**Calculated density, volume per atom and formation energy of crystals of space group Cm**

For 7 crystals of space group Cm, the density, volume per atom and formation energy given below were obtained from MS2 calculations performed with VASP. Only the mean atomic mass is taken directly from the formula rather than from the calculations.

```
crystal,density (g/cm³),volume per atom (Å³),formation energy (eV/atom),mean atomic mass (u)
YSc3AlN5,4.6,11.53,-1.7520,32
Sc3AlGaN5,4.8,10.47,-1.4611,30
Sc3AlInN5,5.2,11.08,-1.3879,35
Al3SbAsP,3.6,23.95,-0.4923,51
Ga3SbAsP,5.2,23.46,-0.2698,73
In3SbAsP,5.4,29.36,-0.1511,95
In2SbAs,5.6,31.39,-0.1397,107
```

The volume per atom ranges from 10.47 Å³ for Sc3AlGaN5 to 31.39 Å³ for In2SbAs. In general, a larger volume per atom is accompanied by a higher mean atomic mass. An exception is YSc3AlN5: its volume per atom (11.53 Å³) is larger than that of Sc3AlInN5 (11.08 Å³), yet its mean atomic mass (32 u) is lower than that of Sc3AlInN5 (35 u). For the 4 crystals that contain antimony, the mean volume per atom amounts to 27.04 Å³. The remaining crystals average 11.03 Å³.

It should be kept in mind that not all of these crystals are necessarily synthesisable. The calculations do not address this, and some of the structures are purely hypothetical.